Band gap and ionisation energy of films with (11-20) faces that contain oxygen

Calculated values of the band gap and ionisation energy are reported for 15 films with (11-20) faces that contain oxygen. VASP was used throughout, with PBE as the method. All calculations were performed on geometries previously relaxed with PBEsol.

| crystal | crystal structure | film | band gap (eV) | ionisation energy (eV) |
|---|---|---|---|---|
| Sc2O3(11-20) | R3m | 10.2 Å | 3.734 | 5.249 |
| Al3GaO6(11-20) | R-3 | 4.8 Å | 2.909 | 6.863 |
| LaCuO2(11-20) | R-3m | 9.5 Å | 1.895 | 3.401 |
| Sc2TeSeO(11-20) | R3m | 5.5 Å | 1.359 | 5.045 |
| NaNbO3(11-20) | R3c | 5.5 Å | 3.330 | 5.738 |
| MgZnO2(11-20) | R-3m | 9.0 Å | 1.143 | 4.782 |
| LiNbO3(11-20) | R3c | 7.7 Å | 2.857 | 7.148 |
| SrMoSnO6(11-20) | P312 | 10.7 Å | 1.590 | 6.885 |
| Li2NbBiO6(11-20) | R-3 | 7.8 Å | 1.081 | 6.982 |
| ZnCdO2(11-20) | P3m1 | 10.1 Å | 0.702 | 5.712 |
| InGaZnO4(11-20) | R3m | 8.3 Å | 1.435 | 6.040 |
| LiGaO2(11-20) | R-3m | 7.3 Å | 2.460 | 5.790 |
| WO3(11-20) | P6/mmm | 12.3 Å | 0.207 | 6.469 |
| YAlO3(11-20) | R-3c | 10.5 Å | 4.131 | 6.526 |
| Al2O3(11-20) | R-3c | 7.2 Å | 3.247 | 6.917 |

The ionisation energy does not vary in any systematic way with the band gap for these crystals.